**Crystals of space group Pm-3m that contain nitrogen: formation energy, longitudinal speed of sound and elastic constant C11**

Below are 18 crystals of space group Pm-3m that contain nitrogen. For each, formation energy, longitudinal speed of sound and elastic constant C11 were calculated with MACE-MPA-0, using MACE 0.3.16.

| crystal | formation energy (eV/atom) | longitudinal speed of sound (km/s) | C11 (GPa) |
|---|---|---|---|
| HfTi3N4 | -1.77 | 7.723 | 531.4 |
| Zr3HfN4 | -1.76 | 6.979 | 493.6 |
| ZrTi3N4 | -1.69 | 8.563 | 496.6 |
| Zr4CN3 | -1.58 | 8.050 | 498.4 |
| Hf3CrN4 | -1.46 | 5.676 | 418.7 |
| TiNb3N4 | -1.14 | 7.501 | 609.2 |
| ZrV3N4 | -1.11 | 7.471 | 419.4 |
| Sc3TlN | -1.08 | 5.624 | 175.7 |
| Ti3InN4 | -1.06 | 8.221 | 447.5 |
| Sr3PN | -0.80 | 4.301 | 77.6 |
| Sc4C3N | -0.59 | 8.241 | 280.8 |
| La3YN | -0.52 | 3.772 | 73.8 |
| La3ScN | -0.51 | 3.946 | 79.0 |
| V3InN4 | -0.39 | 6.822 | 310.6 |
| Cr3AlN | -0.28 | 7.337 | 368.5 |
| ZnFe3N | -0.15 | 5.958 | 273.1 |
| HfIn3N4 | -0.14 | 5.217 | 235.9 |
| Fe3NiN | -0.09 | 6.612 | 330.1 |

Where the elastic constant C11 is higher, the formation energy is mostly lower. Compare Fe3NiN and Sr3PN. For Fe3NiN, the elastic constant C11 is 330.1 GPa, for Sr3PN it is 77.6 GPa. So the elastic constant C11 of Fe3NiN is higher. But the formation energy of Fe3NiN, -0.09 eV/atom, is higher than that of Sr3PN, -0.80 eV/atom. Split the table by whether the crystals contain zirconium. The 4 that do have a mean formation energy of -1.54 eV/atom. The others have a mean of -0.71 eV/atom.